Below are the calculated lattice thermal conductivity at 300 K and mean nearest-neighbour distance of 18 crystals of three elements. All values come from PBEsol calculations in the unnamed plane-wave code.

| crystal | structure | lattice thermal conductivity at 300 K (W/(m K)) | mean nearest-neighbour distance (Å) |
|---|---|---|---|
| BiVO4 | I4_1/amd | 2.4 | 1.825 |
| Sr2Nb2O7 | C2/m | 3.0 | 1.961 |
| Cd2TeS | P-4m2 | 4.6 | 2.617 |
| Cd2TeS | R3m | 4.6 | 2.595 |
| ZnCd5Se6 | P3m1 | 4.7 | 2.583 |
| ZnCdSe2 | Pmn2_1 | 5.1 | 2.485 |
| CuPSe | Pnma | 6.7 | 2.227 |
| Cd2SeS | I-42d | 9.1 | 2.552 |
| Si5Sn2Pb | Cmm2 | 10.3 | 2.481 |
| ZnSnSb2 | P-4m2 | 11.9 | 2.673 |
| MgZn5Te6 | Pmm2 | 12.2 | 2.639 |
| ZnCdO2 | P-4m2 | 16.8 | 2.030 |
| Al5Sb3P2 | R3m | 20.3 | 2.486 |
| Ge3SnO8 | Pmmm | 22.0 | 1.908 |
| Al5InAs6 | P3m1 | 22.4 | 2.472 |
| Al3InP4 | Pmm2 | 26.6 | 2.385 |
| Ga5As3P2 | R3m | 29.3 | 2.396 |
| AlIn2P3 | P3m1 | 30.5 | 2.449 |

In this set, BiVO4 has the lowest lattice thermal conductivity at 300 K, 2.4 W/(m K), and AlIn2P3 the highest, 30.5 W/(m K). No clear link between the lattice thermal conductivity at 300 K and the mean nearest-neighbour distance is apparent in these data. Of the crystals in the table, 3 contain indium. Their mean lattice thermal conductivity at 300 K is 26.5 W/(m K), while the others average 10.9 W/(m K). A similar lattice thermal conductivity at 300 K does not imply a similar mean nearest-neighbour distance: Ge3SnO8 and Al5InAs6 have 22.0 W/(m K) and 22.4 W/(m K) in the first, but 1.908 Å and 2.472 Å in the second.